How films that contain tellurium compare in electron affinity, ionisation energy and minimum direct gap

For 13 films that contain tellurium, we calculate the electron affinity, ionisation energy and minimum direct gap with PBEsol, running the calculations in CP2K 2026.2, and collect the results in the table below. The structures come from an earlier relaxation with r2SCAN.

\begin{tabular}{lrrrrr}
\hline
crystal & crystal structure & film & electron affinity (eV) & ionisation energy (eV) & minimum direct gap (eV) \\
\hline
HfTe2(001) & Fd-3m & 5.6 Å & 4.63 & 5.1 & 0.73 \\
ZnCd2Hg3Te3S3(010) & Cm & 6.5 Å & 4.35 & 5.3 & 0.96 \\
Pb6Te5Se(10-10) & P-3m1 & 7.8 Å & 4.15 & 4.7 & 0.63 \\
CdPb4Te5(110) & I4/m & 21.2 Å & 4.08 & 4.5 & 0.75 \\
CdTe(10-10) & wurtzite & 11.9 Å & 4.07 & 5.3 & 1.20 \\
Ge2Sb2Te5(010) & Cm & 6.0 Å & 3.88 & 4.7 & 0.80 \\
BaMo3Te3(0001) & P6\_3/m & 4.6 Å & 3.82 & 4.7 & 0.89 \\
Zn3TeSeS(100) & Imm2 & 8.1 Å & 3.81 & 5.2 & 1.44 \\
SnPbTeSe(11-20) & R3m & 4.4 Å & 3.58 & 4.7 & 1.33 \\
MgZnTe2(11-20) & P3m1 & 8.8 Å & 3.38 & 5.6 & 2.22 \\
Bi2TeO2(101) & I4/mmm & 7.6 Å & 3.28 & 4.2 & 1.28 \\
MgCdTe2(11-20) & R3m & 4.6 Å & 3.23 & 5.7 & 2.50 \\
BaTeO3(001) & P2\_1/m & 6.8 Å & 1.41 & 5.0 & 3.75 \\
\hline
\end{tabular}

Crystals with a larger electron affinity mostly have a smaller minimum direct gap. The trend does not hold for ZnCd2Hg3Te3S3(010) and CdPb4Te5(110). The electron affinity of ZnCd2Hg3Te3S3(010) (4.35 eV) exceeds that of CdPb4Te5(110) (4.08 eV), while the minimum direct gap of ZnCd2Hg3Te3S3(010) (0.96 eV) is larger than the 0.75 eV of CdPb4Te5(110). BaTeO3(001) has the largest minimum direct gap in the table, 3.75 eV, while Pb6Te5Se(10-10) has the smallest, 0.63 eV.